Below are 6 crystals of space group P2_1/c that contain oxygen. For each one, the table shows the band gap and effective electron mass that come out of our r2SCAN calculations in GPAW.

\begin{tabular}{lrr}
\hline
crystal & band gap (eV) & electron mass (mₑ) \\
\hline
Ge2O3 & 2.172 & 0.9 \\
ZrSiO4 & 3.104 & 1.0 \\
HfSiO4 & 3.679 & 1.4 \\
SiGeO4 & 3.882 & 0.4 \\
GeS2O6 & 3.826 & 0.6 \\
TiSiO4 & 1.923 & 1.6 \\
\hline
\end{tabular}

If we compare any two crystals, the one with the larger band gap most often has the smaller effective electron mass. HfSiO4 breaks this: its band gap is 3.679 eV against 2.172 eV for Ge2O3, so it has the larger band gap, yet its effective electron mass of 1.4 mₑ is larger than the 0.9 mₑ of Ge2O3. SiGeO4 has the largest band gap in the table, 3.882 eV, and TiSiO4 has the smallest, 1.923 eV.